**Table of distance to the site's neighbours, change in volume per atom and substitution energy for antimony-doped crystals**

This table holds the distance to the site's neighbours, change in volume per atom and substitution energy of 11 antimony-doped crystals. The numbers come from PBE+D3(BJ) calculations run in GPAW.

```
crystal    crystal structure                                                                defect  mean distance to neighbours (Å)  change in volume (%)  substitution energy (eV)
GeSeS                   P3m1                                            Sb-doped, cell of 27 atoms                           2.6234                   5.9                     0.184
In2SeS                 P-6m2                                            Sb-doped, cell of 32 atoms                           2.8266                   0.9                     2.085
BiSe                   P-3m1                                            Sb-doped, cell of 36 atoms                           2.9178                  −0.5                     0.330
WMoTeS3                 P3m1                                            Sb-doped, cell of 36 atoms                           2.8061                   2.0                     4.148
SnS2               CdI2 type  Sb-doped, −1.2% biaxial strain in the (0001) plane, cell of 27 atoms                           2.6149                   0.0                     1.102
HfS2               CdI2 type    Sb-doped, +3% biaxial strain in the (0001) plane, cell of 27 atoms                           2.6336                  −1.0                     4.468
Se                    P3_121                                            Sb-doped, cell of 27 atoms                           2.6570                  −0.5                     0.014
HfSn2SeS5               P3m1                                            Sb-doped, cell of 36 atoms                           2.9609                   0.5                     1.463
GeSnS4                  P3m1                                            Sb-doped, cell of 24 atoms                           2.5812                  −0.1                     0.932
Nb4TeSe7                P3m1                                            Sb-doped, cell of 36 atoms                           2.8063                   2.2                     3.351
Zr2SeS3                 P3m1                                            Sb-doped, cell of 24 atoms                           2.9228                   0.6                     2.989
```

We find no clear link between substitution energy and distance to the site's neighbours in this data. Of all crystals in the table, Sb-doped HfS2 has the highest substitution energy (4.468 eV). Sb-doped Se has the lowest substitution energy (0.014 eV).

We treat neutral defects only. The energies assume exchange of atoms with the pure elements.